### Calculated electron affinity, ionisation energy and band gap of films with (11-20) faces

Below are 7 films with (11-20) faces with their electron affinity, ionisation energy and band gap. We computed them with revPBE, using GPAW 26.7.0. The structures were relaxed beforehand with LDA.

| crystal | crystal structure | film | electron affinity (eV) | ionisation energy (eV) | band gap (eV) |
|---|---|---|---|---|---|
| Al2BiAs(11-20) | R3m | 8.4 Å | 3.90 | 4.609 | 0.7 |
| LiTaO3(11-20) | R3c | 10.2 Å | 3.38 | 6.769 | 3.4 |
| ZnCdSe2(11-20) | R3m | 4.1 Å | 3.11 | 5.579 | 2.5 |
| CdHgSeS(11-20) | P3m1 | 8.4 Å | 4.17 | 5.591 | 1.4 |
| AlGaPN(11-20) | P3m1 | 8.6 Å | 3.45 | 4.814 | 1.4 |
| BeGeAs2(11-20) | R3m | 3.8 Å | 4.14 | 5.125 | 1.0 |
| Si3GeSnC3(11-20) | P3m1 | 6.7 Å | 3.95 | 4.355 | 0.4 |

LiTaO3(11-20) has the highest ionisation energy, at 6.769 eV. Si3GeSnC3(11-20) has the lowest ionisation energy, at 4.355 eV. The band gap and the ionisation energy mostly go together: a larger band gap usually means a higher ionisation energy. The trend fails for ZnCdSe2(11-20) and CdHgSeS(11-20). ZnCdSe2(11-20) has the larger band gap of the two, 2.5 eV against 1.4 eV. Still, its ionisation energy is lower, at 5.579 eV against 5.591 eV.